# Results for volume per atom and band gap of crystals that contain titanium

For 6 crystals that contain titanium, the volume per atom and band gap were calculated with optB88-vdW in SIESTA 5.4.2, and the results are collected in the following table. No calculation enters the mean atomic mass, which is fixed by the formula of each crystal.

| crystal | structure | mean atomic mass (u) | volume per atom (Å³) | band gap (eV) |
|---|---|---|---|---|
| Ti2PTe2 | R-3m | 76.38 | 22.80 | 0.000 |
| TiRhSb | half-Heusler | 90.85 | 19.54 | 0.764 |
| TiIrSb | half-Heusler | 120.62 | 19.79 | 0.858 |
| TiCoSb | half-Heusler | 76.19 | 17.21 | 1.071 |
| BaTiO3 | R3m | 46.64 | 13.25 | 2.350 |
| TiZnO3 | R3c | 32.25 | 10.54 | 2.932 |

The band gap and the volume per atom are broadly related in the opposite sense, a larger band gap usually going with a smaller volume per atom. Comparison of TiIrSb with TiRhSb shows a departure from this pattern. The band gap of TiIrSb is larger (0.858 eV compared with 0.764 eV), whereas its volume per atom is larger (19.79 Å³ compared with 19.54 Å³). When one element is exchanged for its heavier homologue down the group, as in TiCoSb 1.071 eV, TiRhSb 0.764 eV, TiIrSb 0.858 eV, the band gap does not change in a single direction. Of all entries, the band gap of TiZnO3 is the largest, with 2.932 eV. The band gap of Ti2PTe2 is the smallest, with 0.000 eV.